### Comparing distance to the site's neighbours and maximum gap near the Fermi level across point defects in crystals that contain molybdenum

We calculated distance to the site's neighbours and maximum gap near the Fermi level for 13 point defects in crystals that contain molybdenum. The method was PBE and the program was Quantum ESPRESSO. The results are collected in the table below.

```
crystal    crystal structure                             defect  mean distance to neighbours (Å)  max. gap near the Fermi level (eV)
Li2ZrMoO6                 R3         Mg-doped, cell of 40 atoms                             2.03                                2.57
Li2TiMoO6                 R3                           12.5% Zn                             2.13                                2.49
Ca2WMoO8                  C2                            6.25% N                             1.85                                2.09
Li6MoGeO8                 P2                            12.5% F                             2.14                                1.43
MoS2                       –  Re-doped, sheet, cell of 36 atoms                             2.39                                1.41
WMoPb2O8                 I-4         In-doped, cell of 24 atoms                             2.63                                1.37
MoSeS                      –                      25% Cl, sheet                             2.54                                1.30
TiV2MoO10               P4mm         Cl-doped, cell of 28 atoms                             2.44                                1.25
Mo2TeSeS2                  –                      25% As, sheet                             2.58                                1.05
InMo3Se3              P6_3/m         Sb-doped, cell of 28 atoms                             2.89                                0.38
MoTeS                      –                       25% P, sheet                             2.40                                0.33
WMoO6                 P4/nmm         Ta-doped, cell of 32 atoms                             1.94                                0.27
W3MoO12                 P4mm         Ta-doped, cell of 32 atoms                             1.94                                0.25
```

Mg-doped Li2ZrMoO6 has the largest maximum gap near the Fermi level in the table, 2.57 eV. At the other end, Ta-doped W3MoO12 has the smallest maximum gap near the Fermi level, 0.25 eV. Put the distance to the site's neighbours column next to the maximum gap near the Fermi level column and no pattern appears. In this set there is no clear link between them.